## Maximum instantaneous d-shell moment and maximum lasting d-shell moment for crystals of four elements, as calculated

For 12 crystals of four elements, the table gives the maximum instantaneous d-shell moment and maximum lasting d-shell moment. These are calculated values, obtained with PBEsol+DMFT in w2dynamics. We did not relax the structures with the same method: that step had already been done with r2SCAN. The DMFT results are for the paramagnetic state at 600 K. The mean atomic mass is fixed by the composition, so it is given here without any calculation.

```
crystal              max. instantaneous moment of a d shell (μB)  max. lasting moment of a d shell (μB)  mean atomic mass (u)
TiTaSi2C4 (P3m1)                                            1.46                                  0.034                    42
TlFeAg2S4 (I-4)                                             3.38                                  3.271                    76
ZrHfVN3 (P3m1)                                              2.32                                  1.758                    60
TaNb2CN2 (Amm2)                                             1.61                                  0.087                    68
Al8FeRuOs2 (Pm)                                             1.78                                  0.672                    63
Mn4Co8Pb3Sb (Pm-3m)                                         3.81                                  3.687                    90
HfTa2NbN4 (Pmm2)                                            1.58                                  0.128                    86
FeCoRuGe (P3m1)                                             2.90                                  2.723                    72
Ba2ZrPdO6 (Fm-3m)                                           1.10                                  0.020                    57
ZrFe2PbO6 (R32)                                             4.70                                  4.672                    51
ZnCd2Co6Si3 (Cmmm)                                          1.32                                  0.178                    61
CaMnPF (P4/nmm)                                             4.26                                  4.165                    36
```

In most of the table, the maximum lasting d-shell moment grows with the maximum instantaneous d-shell moment, so that a larger maximum instantaneous d-shell moment tends to come with a larger maximum lasting d-shell moment. TaNb2CN2 and ZnCd2Co6Si3 go against this. Although TaNb2CN2 has the larger maximum instantaneous d-shell moment of the two (1.61 μB and 1.32 μB), its maximum lasting d-shell moment of 0.087 μB is smaller than the 0.178 μB of ZnCd2Co6Si3. The maximum instantaneous d-shell moment is largest for ZrFe2PbO6, at 4.70 μB, and smallest for Ba2ZrPdO6, at 1.10 μB. The 3 crystals that contain tantalum have a mean maximum instantaneous d-shell moment of 1.55 μB, the others one of 2.84 μB.